### Ionisation energy, minimum direct gap and electron affinity: films with (001) faces

Below are 14 films with (001) faces, each with its ionisation energy, minimum direct gap and electron affinity as calculated with HSE06 in Quantum ESPRESSO 7.5. The crystal structures were relaxed beforehand with r2SCAN, a different method from the one used here.

| crystal | crystal structure | film | ionisation energy (eV) | minimum direct gap (eV) | electron affinity (eV) |
|---|---|---|---|---|---|
| LiScO2(001) | P4_12_12 | 9.9 Å | 5.9 | 4.60 | 1.34 |
| BaO(001) | rock salt | 8.4 Å | 3.8 | 3.04 | 0.90 |
| La3SiI5(001) | P-1 | 9.1 Å | 4.3 | 1.05 | 3.24 |
| ZrTiO4(001) | P2_1 | 10.2 Å | 4.8 | 3.60 | 1.24 |
| CaMoO4(001) | I4_1/a | 8.5 Å | 8.5 | 4.83 | 3.70 |
| SrS(001) | rock salt | 17.9 Å | 5.2 | 3.50 | 1.68 |
| CdCl2(001) | Pnnm | 7.8 Å | 8.7 | 4.11 | 4.54 |
| TiO2(001) | rutile | 7.4 Å | 6.6 | 3.19 | 3.50 |
| SiO2(001) | rutile | 4.0 Å | 8.1 | 4.15 | 4.18 |
| CaCl2(001) | Pnnm | 6.2 Å | 7.4 | 5.98 | 1.53 |
| CsAgCl2(001) | Cmcm | 11.1 Å | 6.4 | 4.13 | 2.32 |
| NaHS(001) | P2_1/m | 11.6 Å | 5.9 | 4.35 | 1.63 |
| MgNb2S4(001) | Pnnm | 8.4 Å | 4.6 | 0.56 | 4.04 |
| CaSO4(001) | Cmcm | 3.5 Å | 8.0 | 7.01 | 1.60 |

The minimum direct gap ranges from 0.56 eV for MgNb2S4(001) up to 7.01 eV for CaSO4(001). Crystals with a higher ionisation energy mostly have a larger minimum direct gap too.

LiScO2(001) and CdCl2(001) are one counterexample. The ionisation energy of CdCl2(001) (8.7 eV) is higher than that of LiScO2(001) (5.9 eV), but the minimum direct gap of CdCl2(001) (4.11 eV) is smaller than that of LiScO2(001) (4.60 eV). Split the table: 3 crystals contain calcium. Their mean minimum direct gap is 5.94 eV, against 3.30 eV for the rest. SiO2(001) and CaSO4(001) have nearly the same ionisation energy, 8.1 eV and 8.0 eV, but clearly different minimum direct gaps: 4.15 eV against 7.01 eV.